The table holds volume per atom, minimum direct gap and density for 14 crystals of space group C2/m. The values come from PBE calculations run in Quantum ESPRESSO 7.5. No calculation lies behind the mean atomic mass. The formula fixes it.

| crystal | volume per atom (Å³) | minimum direct gap (eV) | density (g/cm³) | mean atomic mass (u) |
|---|---|---|---|---|
| Li2CO3 | 9.439 | 4.7 | 2.17 | 12.3 |
| Li7InO4 | 13.152 | 1.3 | 2.39 | 18.9 |
| CaV2O6 | 15.633 | 2.8 | 2.81 | 26.4 |
| YAl3O6 | 11.708 | 4.5 | 3.77 | 26.6 |
| Sc3AlIn2N6 | 11.542 | 1.9 | 5.70 | 39.6 |
| ZrHfTi2O8 | 11.736 | 2.2 | 5.82 | 41.1 |
| Ta2Zn2O7 | 13.951 | 3.6 | 6.54 | 55.0 |
| Cu7AuO4 | 13.799 | 0.4 | 7.08 | 58.8 |
| LaYN2 | 16.784 | 0.2 | 6.33 | 64.0 |
| Hf3SnO8 | 12.701 | 2.6 | 8.52 | 65.2 |
| TaNO | 13.727 | 2.5 | 8.51 | 70.3 |
| LaNbPb2O6 | 15.917 | 2.1 | 7.74 | 74.2 |
| Pb3TeSe2 | 31.717 | 0.5 | 7.92 | 151.2 |
| Pb6Te5Se | 34.384 | 0.7 | 7.89 | 163.3 |

Volume per atom and mean atomic mass tend to rise together in this table. The tendency fails for CaV2O6 and Hf3SnO8. Although CaV2O6 has the larger volume per atom (15.633 Å³ against 12.701 Å³), its mean atomic mass is lower (26.4 u against 65.2 u). The 3 crystals that contain lead have a mean volume per atom of 27.339 Å³, the others one of 13.107 Å³. The largest volume per atom in the table belongs to Pb6Te5Se (34.384 Å³), the smallest to Li2CO3 (9.439 Å³).